Minimum direct gaps of crystals that contain oxygen

The table lists minimum direct gaps for 12 crystals that contain oxygen, calculated with r2SCAN in VASP 6.6.1. The crystal structures used here had been relaxed beforehand with PBE. The mean atomic mass is not a result of the calculations, but follows directly from the chemical formula.

<table>
<tr><th>crystal</th><th>structure</th><th>mean atomic mass (u)</th><th>minimum direct gap (eV)</th></tr>
<tr><td>TiSi3O8</td><td>P3m1</td><td>21.68</td><td>4.7</td></tr>
<tr><td>MgTi2O5</td><td>Cmcm</td><td>25.00</td><td>3.2</td></tr>
<tr><td>Mg3ZnO4</td><td>Pm-3m</td><td>25.29</td><td>4.0</td></tr>
<tr><td>SnSiO4</td><td>Cmmm</td><td>35.13</td><td>2.5</td></tr>
<tr><td>BaCaTi2O6</td><td>P4mm</td><td>36.91</td><td>2.5</td></tr>
<tr><td>SrCaZr2O6</td><td>Amm2</td><td>40.61</td><td>4.5</td></tr>
<tr><td>MgZnSn2O6</td><td>Pmc2_1</td><td>42.31</td><td>2.1</td></tr>
<tr><td>HfSiO4</td><td>P2_1/m</td><td>45.10</td><td>5.3</td></tr>
<tr><td>Zr3HfO8</td><td>Amm2</td><td>48.35</td><td>4.7</td></tr>
<tr><td>Lu2TaNbO8</td><td>C2</td><td>62.65</td><td>4.2</td></tr>
<tr><td>SrHfO3</td><td>Imma</td><td>62.82</td><td>4.6</td></tr>
<tr><td>Cs2PbO3</td><td>Cmc2_1</td><td>86.84</td><td>1.8</td></tr>
</table>

Within this set, there is no evident tendency linking mean atomic mass with minimum direct gap.

The calculations describe the crystals as given, but they cannot show whether each one can be made, and some have so far existed only on paper.